### Crystals of two elements: elastic constant C11, elastic constant C12 and volume per atom

For 9 crystals of two elements, the table gives the elastic constant C11, elastic constant C12 and volume per atom. These are calculated values, obtained with PET-OMat-S in UPET.

| crystal | C11 (GPa) | C12 (GPa) | volume per atom (Å³) |
|---|---|---|---|
| Ru3W (Cu3Au type) | 420 | 227.4 | 14.364 |
| TiW4 (R-3m) | 367 | 195.1 | 16.076 |
| SmO (rock salt) | 302 | 67.2 | 15.239 |
| ZnIr (CsCl type) | 275 | 169.1 | 13.972 |
| AlRh (NiAs type) | 231 | 89.9 | 14.220 |
| CoAg (NiAs type) | 208 | 122.3 | 14.533 |
| SrCo2 (cubic Laves) | 87 | 58.3 | 17.306 |
| CuSe (zinc blende) | 77 | 68.3 | 20.714 |
| MgCd3 (P-6m2) | 46 | 29.2 | 22.275 |

Of all entries, MgCd3 has the largest volume per atom (22.275 Å³) and ZnIr has the smallest volume per atom (13.972 Å³). Crystals with a higher elastic constant C12 tend to have a smaller volume per atom, though the trend has exceptions. Compare TiW4 with AlRh. The elastic constant C12 is 195.1 GPa for TiW4 and 89.9 GPa for AlRh, so TiW4 has the higher elastic constant C12. Even so, its volume per atom is larger: 16.076 Å³ against 14.220 Å³. There is also an exception in Ru3W relative to ZnIr. Its elastic constant C12 of 227.4 GPa is higher than the 169.1 GPa of ZnIr, but its volume per atom of 14.364 Å³ is larger than ZnIr's 13.972 Å³. SmO and CuSe have nearly the same elastic constant C12 (67.2 GPa and 68.3 GPa), but their volumes per atom differ clearly: 15.239 Å³ against 20.714 Å³.